The following table collects calculated values of the shear modulus, elastic constant C13 and minimum direct gap for 15 crystals that contain tin. Each value was obtained with LDA, as implemented in CP2K.

| crystal | shear modulus (GPa) | C13 (GPa) | minimum direct gap (eV) |
|---|---|---|---|
| ZnSnSe2 (R3m) | 17.25 | 14.45 | 0.57 |
| CsSnAs (P6_3mc) | 18.17 | 19.64 | 0.47 |
| RbSnAs (P6_3mc) | 18.98 | 18.36 | 0.44 |
| Sn2Se3S (P3m1) | 21.83 | 21.57 | 0.76 |
| CdSnO2 (I4mm) | 22.87 | 54.17 | 0.90 |
| SnSeS (P-3m1) | 23.31 | 21.19 | 0.89 |
| Sn4Se3S5 (P3m1) | 24.00 | 17.27 | 0.61 |
| Sn3SeS5 (P3m1) | 25.09 | 20.74 | 1.17 |
| SnS2 (P6_3mc) | 26.84 | 17.74 | 1.31 |
| Ge2SnTe2Se (P3m1) | 28.94 | 29.31 | 0.37 |
| Ge2SnSe3 (P3m1) | 32.54 | 34.38 | 0.26 |
| SiSn (P-6m2) | 42.64 | 24.99 | 0.32 |
| Sn3N4 (P6_3/m) | 43.77 | 71.59 | 0.63 |
| Si2Ge3Sn (I-4m2) | 52.09 | 48.33 | 0.26 |
| SnC (P6_3mc) | 106.61 | 50.29 | 2.28 |

A higher elastic constant C13 usually goes together with a higher shear modulus in this table. Sn2Se3S and SnS2 run against this tendency. Sn2Se3S has the higher elastic constant C13 (21.57 GPa against 17.74 GPa), yet its shear modulus is lower (21.83 GPa against 26.84 GPa). A mean elastic constant C13 of 19.70 GPa is found for the 5 crystals that contain sulfur. The rest of the table gives a mean of 36.55 GPa. The elastic constant C13 ranges from 14.45 GPa for ZnSnSe2 to 71.59 GPa for Sn3N4.